## Computed values of ionisation energy, electron affinity and minimum direct gap for films with (101) faces

The 6 films with (101) faces in the table below are compared by their ionisation energy, electron affinity and minimum direct gap, which were computed with the unnamed code at the r2SCAN+D3(BJ)-ATM level.

<table>
<tr><th>crystal</th><th>crystal structure</th><th>film</th><th>ionisation energy (eV)</th><th>electron affinity (eV)</th><th>minimum direct gap (eV)</th></tr>
<tr><td>HfO2(101)</td><td>P4_2/nmc</td><td>14.6 Å</td><td>7.1</td><td>2.3</td><td>4.9</td></tr>
<tr><td>SrCu2S2(101)</td><td>I4/mmm</td><td>10.7 Å</td><td>4.5</td><td>3.5</td><td>1.0</td></tr>
<tr><td>TiO2(101)</td><td>I4_1/amd</td><td>3.5 Å</td><td>8.2</td><td>4.7</td><td>3.8</td></tr>
<tr><td>GeO2(101)</td><td>rutile</td><td>12.1 Å</td><td>7.7</td><td>5.2</td><td>2.5</td></tr>
<tr><td>ZrSO(101)</td><td>P4/nmm</td><td>9.3 Å</td><td>5.6</td><td>3.9</td><td>1.6</td></tr>
<tr><td>BiVO4(101)</td><td>I4_1/a</td><td>14.0 Å</td><td>6.2</td><td>3.6</td><td>2.7</td></tr>
</table>

Crystals with a higher ionisation energy tend to have a larger minimum direct gap as well, although this is a general tendency and not a strict rule. An example that breaks the trend is TiO2(101), whose ionisation energy of 8.2 eV is higher than the 7.1 eV of HfO2(101), but whose minimum direct gap of 3.8 eV is smaller than the 4.9 eV of HfO2(101).